Surface energy and mean nearest-neighbour distance in a set of films with (110) faces

The surface energy and mean nearest-neighbour distance shown below were not measured but calculated, with SevenNet-0 in SevenNet, for 11 films with (110) faces.

| crystal | crystal structure | film | surface energy (J/m²) | mean nearest-neighbour distance (Å) |
|---|---|---|---|---|
| AlCo(110) | CsCl type | 12.0 Å | 1.99 | 2.4314 |
| LiBiI4(110) | Imma | 6.3 Å | 0.04 | 2.8561 |
| KCl(110) | rock salt | 11.3 Å | 0.28 | 3.1218 |
| InAs(110) | zinc blende | 10.8 Å | 0.40 | 2.6638 |
| CoNiB(110) | Fmmm | 5.3 Å | 2.29 | 2.0452 |
| MgO(110) | rock salt | 19.3 Å | 2.12 | 2.0894 |
| MnFeB8(110) | P2/m | 7.5 Å | 1.71 | 1.7592 |
| Sb4Te3Se3(110) | C2/m | 7.0 Å | 0.09 | 2.7336 |
| SiO2(110) | I-4 | 6.3 Å | 1.59 | 1.5878 |
| Ta2AlGa(110) | Pmmm | 11.6 Å | 1.64 | 2.7678 |
| ZnNi(110) | P4/mmm | 3.8 Å | 1.41 | 2.5040 |

If we sort the table by surface energy, CoNiB(110) comes out on top with 2.29 J/m², and LiBiI4(110) sits at the bottom with 0.04 J/m². As a rule of thumb for this table, a higher surface energy mostly comes with a smaller mean nearest-neighbour distance, even if not every pair of crystals follows it. Not every pair follows the trend, however. AlCo(110) has a higher surface energy than SiO2(110), with 1.99 J/m² compared with 1.59 J/m², but its mean nearest-neighbour distance of 2.4314 Å is larger than the 1.5878 Å of SiO2(110). A second exception comes from MgO(110) and MnFeB8(110). Of the two, MgO(110) has the higher surface energy, 2.12 J/m² against 1.71 J/m², yet its mean nearest-neighbour distance of 2.0894 Å is larger than the 1.7592 Å of MnFeB8(110).